## Results for crystals of space group P2/c: formation energy and shear modulus

Here are the formation energy and shear modulus I got for 7 crystals of space group P2/c. All values were calculated in MACE with MACE-MPA-0+D3(BJ).

```
crystal	formation energy (eV/atom)	shear modulus (GPa)
YSbO4	-2.635	68
YNbO4	-3.312	63
NbBiO4	-2.283	54
ZnSnO3	-1.622	41
Mg2SO4	-1.772	25
MgCdCl4	-1.691	16
Hg2TeO4	-0.707	8
```

The formation energy and the shear modulus tended to move in opposite directions: where the formation energy was higher, the shear modulus was mostly lower. This did not hold for YSbO4 compared with YNbO4. With a higher formation energy of -2.635 eV/atom against -3.312 eV/atom, YSbO4 still had a higher shear modulus, 68 GPa against 63 GPa. Of all the crystals in the table, Hg2TeO4 came out with the highest formation energy, -0.707 eV/atom, while YNbO4 came out with the lowest formation energy, -3.312 eV/atom.